The table lists the change in volume per atom, substitution energy and distance to the site's neighbours of 8 cadmium-doped crystals. All values were calculated with PBEsol in the unnamed code.

| crystal | crystal structure | defect | change in volume (%) | substitution energy (eV) | mean distance to neighbours (Å) |
|---|---|---|---|---|---|
| AgPd2Sn | P4/mmm | Cd-doped, cell of 32 atoms | 1.205 | 0.60 | 2.8627 |
| VO2 | P4_2/mnm | Cd-doped, cell of 24 atoms | 5.809 | 4.32 | 2.1810 |
| AlNi7 | Fm-3m | Cd-doped, cell of 32 atoms | 1.654 | 2.37 | 2.5408 |
| Pd2Si | Pnma | Cd-doped, cell of 24 atoms | 2.049 | 2.55 | 2.5891 |
| SiO2 | rutile | Cd-doped, cell of 48 atoms | 4.027 | 10.38 | 2.0432 |
| SiC | P6_3mc | Cd-doped, cell of 48 atoms | 1.896 | 5.68 | 2.1555 |
| AlAgTe2 | Pm | Cd-doped, cell of 32 atoms | 0.817 | -0.39 | 2.9104 |
| YCuO2 | R-3m | Cd-doped, cell of 28 atoms | 0.900 | 1.01 | 2.1841 |

There is an inverse tendency between substitution energy and distance to the site's neighbours. Crystals with a higher substitution energy mostly show a smaller distance to the site's neighbours. Compare Cd-doped Pd2Si with Cd-doped YCuO2. The substitution energy is 2.55 eV for Cd-doped Pd2Si and 1.01 eV for Cd-doped YCuO2. The distance to the site's neighbours, however, is 2.5891 Å for Cd-doped Pd2Si and 2.1841 Å for Cd-doped YCuO2, so that of Cd-doped Pd2Si is larger. The defect energies refer to neutral defects. Atoms are taken from or given to the pure elements.